## Calculated density and elastic constant C33 of crystals that contain iron

Below are 13 crystals that contain iron with their density and elastic constant C33, each calculated with PET-OMat-S using UPET.

| crystal | density (g/cm³) | C33 (GPa) |
|---|---|---|
| LaFeBi2O6 (R3) | 7.7 | 100.3 |
| Fe2CoNi2Pt3 (R3m) | 13.7 | 333.6 |
| Fe2Ir7 (P-31m) | 19.2 | 430.2 |
| Fe2NCl (P3m1) | 5.0 | 90.5 |
| Mn2Fe2Ni3Pd (P4mm) | 8.4 | 225.6 |
| Mn2FeTe3 (R32) | 7.0 | 48.6 |
| Mn2Fe3Co3 (R-3m) | 8.2 | 297.9 |
| FeNiSi4 (R-3m) | 4.8 | 214.9 |
| Sc2GaFe3 (P6_3/mmc) | 6.1 | 173.2 |
| CrFePt2P2 (P-62m) | 11.0 | 144.5 |
| FeCo8Ni (P3m1) | 9.0 | 272.4 |
| Zr2FePd3 (R-3m) | 9.1 | 262.8 |
| FeNi3Pt4 (P4mm) | 15.8 | 230.6 |

Of all entries, Fe2Ir7 has the highest density (19.2 g/cm³) and FeNiSi4 the lowest density (4.8 g/cm³). As a rule, the elastic constant C33 is higher where the density is higher, with some exceptions. Against the trend, the elastic constant C33 of CrFePt2P2 is lower than that of Mn2Fe3Co3, 144.5 GPa against 297.9 GPa, although its density is higher, 11.0 g/cm³ against 8.2 g/cm³. A mean density of 13.5 g/cm³ holds for the 3 crystals that contain platinum, against 8.4 g/cm³ for the rest.